### Computed minimum direct gaps, crystals with the cubic perovskite structure

Calculated minimum direct gaps for 10 crystals with the cubic perovskite structure are tabulated here. Method: LDA+U, program: Elk. These calculations use structures previously relaxed with PBE. Only the mean atomic mass is not computed here. It is derived from the formula.

| crystal | minimum direct gap (eV) | mean atomic mass (u) |
|---|---|---|
| BaSnO3 | 0.803 | 60.8 |
| SrSnO3 | 1.618 | 50.9 |
| BaTiO3 | 1.993 | 46.6 |
| PbTiO3 | 2.015 | 60.6 |
| PbZrO3 | 2.336 | 69.3 |
| HfPbO3 | 2.360 | 86.7 |
| SrTiO3 | 2.376 | 36.7 |
| BaZrO3 | 3.295 | 55.3 |
| SrZrO3 | 3.515 | 45.4 |
| SrHfO3 | 3.821 | 62.8 |

SrHfO3 has the largest minimum direct gap (3.821 eV), BaSnO3 the smallest (0.803 eV). Knowing the minimum direct gap of a crystal here says little about its mean atomic mass.